Net spin moments per atom computed for crystals of space group Pmmm

Below are the net spin moments per atom of 17 crystals of space group Pmmm. The calculations used PBE as implemented in CP2K 2026.2. The mean atomic mass is not a calculated result. It follows directly from the formula.

| crystal | net moment per atom (μB) | mean atomic mass (u) |
|---|---|---|
| Mn6CoPt5 | 2.232 | 113.7 |
| Mn6CuPt5 | 2.153 | 114.0 |
| Fe2CoCu | 1.737 | 58.5 |
| Fe2NiPt | 1.680 | 91.4 |
| Mn2Fe3Ni7 | 1.637 | 57.4 |
| FeCoNiPt | 1.437 | 92.1 |
| MnZnPd2 | 1.100 | 83.3 |
| SrMnSO | 1.022 | 47.7 |
| FePt3 | 0.978 | 160.3 |
| MnPd2Ru | 0.914 | 92.2 |
| NbCr3C4 | 0.672 | 37.1 |
| Cr3SiO8 | 0.500 | 26.0 |
| CaNiSO | 0.253 | 36.7 |
| Nb2VWO8 | 0.194 | 45.7 |
| HfTi2VO8 | 0.083 | 37.8 |
| HfTi2TaO8 | 0.055 | 48.6 |
| TiCrCN | 0.000 | 31.5 |

Crystals with a higher mean atomic mass mostly have a larger net spin moment per atom as well. FePt3 and Fe2CoCu run counter to this tendency. The mean atomic mass of FePt3 (160.3 u) exceeds that of Fe2CoCu (58.5 u), whereas the net spin moment per atom of FePt3 (0.978 μB) is smaller than that of Fe2CoCu (1.737 μB). MnPd2Ru and Mn2Fe3Ni7 also go against the tendency. With 92.2 u, MnPd2Ru has a higher mean atomic mass than Mn2Fe3Ni7 with 57.4 u. Its net spin moment per atom is nevertheless smaller: 0.914 μB against 1.637 μB. For the 3 entries that contain titanium, the mean net spin moment per atom comes to 0.046 μB. The other entries average 1.179 μB.